## Debye temperature and elastic constant C11 for a set of crystals of space group R-3m

For 13 crystals of space group R-3m, we collect here the Debye temperature and elastic constant C11 as obtained from LDA calculations carried out in CP2K.

\begin{tabular}{lrr}
\hline
crystal & elastic Debye temperature (K) & C11 (GPa) \\
\hline
GeBi2Se4 & 177.16 & 79 \\
SnSb2Te2Se2 & 204.72 & 84 \\
Pb2TeS & 214.89 & 99 \\
GeSb2Te2Se2 & 248.20 & 100 \\
Sn2TeS & 259.87 & 101 \\
ZnGeSe2 & 292.73 & 125 \\
TiSn3S8 & 308.51 & 85 \\
CaGe2 & 335.62 & 112 \\
Ge2TeS & 346.56 & 130 \\
GaIn3H12 & 376.32 & 62 \\
SiGe & 467.55 & 176 \\
Si3Ge & 535.22 & 184 \\
InAlN2 & 684.82 & 422 \\
\hline
\end{tabular}

On the whole, the elastic constant C11 is higher where the Debye temperature is higher, although the trend is not strict. Among the departures from this tendency is GaIn3H12. Its Debye temperature of 376.32 K exceeds the 248.20 K of GeSb2Te2Se2, whereas its elastic constant C11 (62 GPa) is lower than the 100 GPa found for GeSb2Te2Se2. The highest elastic constant C11 in the table belongs to InAlN2 (422 GPa), and the lowest to GaIn3H12 (62 GPa). When one element is replaced by the next down its group of the periodic table, the elastic constant C11 falls at each step: Ge2TeS 130 GPa, Sn2TeS 101 GPa, Pb2TeS 99 GPa.